### Calculated elastic constant C44 and shear modulus of crystals of space group P-3m1

The table below lists the elastic constant C44 and shear modulus of 14 crystals of space group P-3m1, as calculated with PET-OMat-S in UPET 0.3.1.

```
crystal	C44 (GPa)	shear modulus (GPa)
W5Te8	54	36.8
TiAl2Co3	63	71.7
TiCrSe2	69	46.2
Al6CoCu2	40	39.8
NiPd5Te6	19	21.2
Ba3SeS2	29	22.9
Hf3Ti3Al2C4	106	112.7
FeCoNi2	73	83.2
Cs2BaTiS4	17	7.1
In2AuSb3	22	10.8
Zr2NbCN2	176	149.2
CoNi3Si2	61	63.5
TlIr2Si2	42	14.8
Hf4Sn2CN	95	77.2
```

The elastic constants C44 range from 17 GPa for Cs2BaTiS4 to 176 GPa for Zr2NbCN2. The elastic constants C44 roughly follow the shear moduli, with the higher elastic constants C44 found mostly among the crystals of higher shear modulus. A counterexample is Ba3SeS2, whose shear modulus (22.9 GPa) is higher than that of TlIr2Si2 (14.8 GPa) but whose elastic constant C44 (29 GPa) is lower than the value for TlIr2Si2 (42 GPa). Separating the 3 crystals that contain carbon from the others gives mean elastic constants C44 of 126 GPa and 44 GPa, respectively.

It cannot be concluded from these calculations that all of the crystals can be prepared, and some of them exist only on paper.